The minimum direct gap and effective hole mass of crystals that contain oxygen

The table lists the calculated minimum direct gap and effective hole mass of 12 crystals that contain oxygen, obtained at the revTPSS level with VASP 6.6.1. The calculations started from structures that had already been relaxed with r2SCAN. The average atomic mass came from the formula alone, not from the calculations.

```
crystal                mean atomic mass (u)  minimum direct gap (eV)  hole mass (mₑ)
Si2GePbO8 (P3)                           39                      2.2            3.02
Ba3SrNb2O9 (P6_3/mmc)                    55                      3.6            2.48
LiTiSnBiO6 (R3)                          48                      2.4            2.21
GeSnO4 (Pnc2)                            43                      1.6            2.01
TiRuO3 (Cc)                              39                      0.9            1.98
TiSi2GeO8 (P3m1)                         25                      4.7            1.89
Ba2ScNbO6 (P4/mmm)                       51                      0.7            1.58
SnSiO4 (P321)                            35                      2.6            1.50
ZrGeO4 (Pmmn)                            38                      1.3            1.36
SiGeO4 (I4_1md)                          27                      3.4            1.23
BaZr2PbO6 (I-42m)                        62                      3.4            1.18
Ba3Nb2PbO9 (P6_3/mmc)                    63                      3.0            0.90
```

In this table, the minimum direct gap and the effective hole mass showed no clear relation to each other.